The table lists lattice thermal conductivity at 300 K and Young's modulus for 12 crystals of space group I-42m. I calculated all values with PBEsol in VASP.

```json
[
  {"crystal": "GaAl3N4", "lattice thermal conductivity at 300 K (W/(m K))": 96.51, "Young's modulus (GPa)": 290.5},
  {"crystal": "Si7C", "lattice thermal conductivity at 300 K (W/(m K))": 73.66, "Young's modulus (GPa)": 183.2},
  {"crystal": "GaAl3As4", "lattice thermal conductivity at 300 K (W/(m K))": 38.81, "Young's modulus (GPa)": 101.5},
  {"crystal": "Zn2GaCuS4", "lattice thermal conductivity at 300 K (W/(m K))": 19.59, "Young's modulus (GPa)": 94.8},
  {"crystal": "AlGa2InAs4", "lattice thermal conductivity at 300 K (W/(m K))": 18.07, "Young's modulus (GPa)": 93.6},
  {"crystal": "Zn2AlCuS4", "lattice thermal conductivity at 300 K (W/(m K))": 15.52, "Young's modulus (GPa)": 92.8},
  {"crystal": "Al4SbAs3", "lattice thermal conductivity at 300 K (W/(m K))": 37.08, "Young's modulus (GPa)": 91.8},
  {"crystal": "Al4Sb2AsP", "lattice thermal conductivity at 300 K (W/(m K))": 28.41, "Young's modulus (GPa)": 87.3},
  {"crystal": "Al3GaSb4", "lattice thermal conductivity at 300 K (W/(m K))": 31.49, "Young's modulus (GPa)": 74.3},
  {"crystal": "Cu2HgGeTe4", "lattice thermal conductivity at 300 K (W/(m K))": 3.09, "Young's modulus (GPa)": 56.1},
  {"crystal": "InAgHg2Te4", "lattice thermal conductivity at 300 K (W/(m K))": 1.59, "Young's modulus (GPa)": 38.5},
  {"crystal": "CdAg2SnTe4", "lattice thermal conductivity at 300 K (W/(m K))": 1.72, "Young's modulus (GPa)": 36.2}
]
```

- The Young's modulus ranges from 36.2 GPa for CdAg2SnTe4 to 290.5 GPa for GaAl3N4.
- Where the lattice thermal conductivity at 300 K is higher, the Young's modulus is mostly higher as well.
- Compare Al4SbAs3 and Zn2GaCuS4. The lattice thermal conductivity at 300 K of Al4SbAs3 is higher (37.08 W/(m K) against 19.59 W/(m K)), but its Young's modulus, 91.8 GPa, is lower than that of Zn2GaCuS4, 94.8 GPa.
- 3 crystals contain tellurium. Their Young's modulus averages 43.6 GPa, against 123.3 GPa for the remaining ones.